Calculations with the unnamed code at the LDA level yielded the maximum atomic spin moment and defect formation energy reported below for 9 point defects in crystals that contain cobalt.

| crystal | crystal structure | defect | max. spin moment of an atom (μB) | defect formation energy (eV) |
|---|---|---|---|---|
| MnCoNi3Pt3 | P-4m2 | C interstitial, cell of 33 atoms | 2.852 | 0.85 |
| Co | fcc | Co vacancy, cell of 26 atoms | 1.670 | 2.13 |
| Fe3CoB2 | Fmm2 | Fe vacancy (next to 4 B, 3 Co and 8 Fe), +1.6% biaxial strain in the (010) plane, cell of 23 atoms | 1.628 | 2.44 |
| CoO | R-3m | Co vacancy, cell of 27 atoms | 2.142 | -2.43 |
| Fe3CoNiPt | P3m1 | Co-on-Fe antisite (next to 3 Co, 6 Fe, 3 Ni and 2 Pt), cell of 36 atoms | 2.530 | -0.07 |
| Ti4Co7Ge6 | Im-3m | Co-on-Ti antisite, cell of 34 atoms | 0.841 | 2.39 |
| Co2P | I4/mmm | P vacancy, +1.5% biaxial strain in the (001) plane, cell of 23 atoms | 0.299 | 4.60 |
| FeCoNi | Imm2 | Fe vacancy, cell of 26 atoms | 2.482 | 1.98 |
| Fe2Co3Ni3 | P-4m2 | O interstitial, cell of 33 atoms | 2.532 | -0.34 |

The defect formation energy tends to decrease as the maximum atomic spin moment increases, so that crystals whose maximum atomic spin moment is larger mostly show a lower defect formation energy. Not all pairs follow the trend. For the C interstitial in MnCoNi3Pt3, the maximum atomic spin moment is larger than for the Co vacancy in CoO (2.852 μB against 2.142 μB), while the defect formation energy of the C interstitial in MnCoNi3Pt3 (0.85 eV) is higher than that of the Co vacancy in CoO (-2.43 eV).

The defects considered here are neutral, with energies given for atoms exchanged with the pure elements.